Bismuth vacancies in crystals that contain bismuth compared by density of states near the Fermi level and defect formation energy

Collected here are 10 bismuth vacancies in crystals that contain bismuth together with their density of states near the Fermi level and defect formation energy, as calculated in VASP 6.6.1 with r2SCAN.

| crystal | crystal structure | defect | DOS within 0.4 eV of the Fermi level (states/eV per atom) | defect formation energy (eV) |
|---|---|---|---|---|
| Ga2InBi2Sb | P3m1 | Bi vacancy (next to 3 Ga and 1 In), cell of 23 atoms | 0.2 | 2.38 |
| RuBi6O12 | R-3 | Bi vacancy, cell of 37 atoms | 0.2 | 4.78 |
| La2BiO2 | I4/mmm | Bi vacancy, cell of 24 atoms | 0.2 | 1.34 |
| TaBiSN2 | P-6m2 | Bi vacancy, cell of 29 atoms | 0.3 | 1.85 |
| Mg2BiO4 | spinel | Bi vacancy, cell of 27 atoms | 0.3 | 7.36 |
| PtBi2 | P31m | Bi vacancy (site 1 of 3), cell of 26 atoms | 0.4 | 0.84 |
| Rh2Bi | antifluorite | Bi vacancy, cell of 23 atoms | 0.7 | 3.23 |
| Nb6BiSb | Pm-3 | Bi vacancy, cell of 31 atoms | 0.8 | 4.30 |
| Nb3Bi | Pm-3n | Bi vacancy, cell of 31 atoms | 0.9 | 4.42 |
| CoBi | NiAs type | Bi vacancy, cell of 31 atoms | 1.0 | 3.47 |

Among the crystals, 3 contain oxygen. Their density of states near the Fermi level averages 0.2 states/eV per atom, while that of the others averages 0.6 states/eV per atom. Knowing the density of states near the Fermi level of one of these crystals tells us little about its defect formation energy.